Calculated ionisation energy, band gap and electron affinity of films with (11-20) faces that contain sulfur

The values in this table are calculated ionisation energy, band gap and electron affinity for 6 films with (11-20) faces that contain sulfur, obtained with rSCAN as implemented in GPAW 26.7.0. All calculations use crystal structures relaxed previously with PBEsol.

| crystal | crystal structure | film | ionisation energy (eV) | band gap (eV) | electron affinity (eV) |
|---|---|---|---|---|---|
| Zn5Si5Te2C5S3(11-20) | – | 8 Å, Te at the surface | 4.695 | 0.8 | 3.88 |
| ZnSiCS(11-20) | – | 8 Å, S at the surface | 5.002 | 1.0 | 3.99 |
| InCuTeS(11-20) | R3m | 8.4 Å | 5.030 | 0.4 | 4.67 |
| In2CS(11-20) | R3m | 7.6 Å | 5.120 | 0.8 | 4.34 |
| Zn3Te2S(11-20) | P3m1 | 4.1 Å | 5.870 | 3.0 | 2.86 |
| ZnHgSeS(11-20) | P3m1 | 8.0 Å | 5.947 | 1.7 | 4.27 |

A larger band gap is, as a rule, accompanied by a smaller electron affinity. The tendency does not hold for ZnHgSeS(11-20) and Zn5Si5Te2C5S3(11-20). Although the band gap of ZnHgSeS(11-20), 1.7 eV, is larger than that of Zn5Si5Te2C5S3(11-20), 0.8 eV, its electron affinity of 4.27 eV is larger than the 3.88 eV of Zn5Si5Te2C5S3(11-20). The electron affinity is largest for InCuTeS(11-20) (4.67 eV) and smallest for Zn3Te2S(11-20) (2.86 eV).